This table covers 7 crystals that contain copper. Listed are Fermi velocity and volume per atom, calculated at the r2SCAN level with VASP 6.6.1.

| crystal | structure | mean Fermi velocity (×10⁵ m/s) | volume per atom (Å³) |
|---|---|---|---|
| InCuGe | half-Heusler | 9.19 | 19.869 |
| AlCu | WC type | 8.53 | 13.233 |
| MnAlCu2 | Heusler | 8.40 | 12.913 |
| TaCu | P4/mmm | 4.87 | 14.824 |
| Ti2Cu | I4/mmm | 3.61 | 15.246 |
| MgCuPI | Pmm2 | 3.29 | 25.793 |
| Co2NiCu | Pmm2 | 3.21 | 10.895 |

In this table, Fermi velocity and volume per atom show no clear relation. The largest volume per atom in the table belongs to MgCuPI at 25.793 Å³, the smallest to Co2NiCu at 10.895 Å³.